# Crystals of space group Pmn2_1: Young's modulus, mean nearest-neighbour distance and formation energy

This entry gives Young's modulus, mean nearest-neighbour distance and formation energy for 10 crystals of space group Pmn2_1. The values come from PBEsol calculations in VASP.

| crystal | Young's modulus (GPa) | mean nearest-neighbour distance (Å) | formation energy (eV/atom) |
|---|---|---|---|
| TiWN | 392 | 2.0591 | -0.980 |
| ScInN2 | 124 | 2.1043 | -0.869 |
| RuSO | 285 | 1.8690 | -0.811 |
| NiRuGe2 | 228 | 2.3988 | -0.345 |
| InBAsP | 138 | 2.1250 | 0.013 |
| ZrTiN | 266 | 2.1312 | -1.388 |
| Cd2SeS | 45 | 2.5516 | -0.585 |
| Cd2TeS | 42 | 2.5958 | -0.475 |
| Al2SbAs | 85 | 2.5100 | -0.251 |
| FeAsI | 166 | 2.4062 | -0.128 |

Mean nearest-neighbour distance and Young's modulus tend to move in opposite directions. Where the mean nearest-neighbour distance is larger, the Young's modulus is mostly lower. Compare NiRuGe2 with ScInN2. NiRuGe2 has the larger mean nearest-neighbour distance (2.3988 Å against 2.1043 Å), but its Young's modulus is higher (228 GPa against 124 GPa).

Similar mean nearest-neighbour distance does not mean similar Young's modulus here. ScInN2 and ZrTiN have 2.1043 Å and 2.1312 Å, but 124 GPa and 266 GPa. For Young's modulus, the top value is 392 GPa, for TiWN. The bottom value is 42 GPa, for Cd2TeS. Split the table by whether the crystals contain nitrogen. The 3 that do have a mean Young's modulus of 261 GPa. The others average 141 GPa.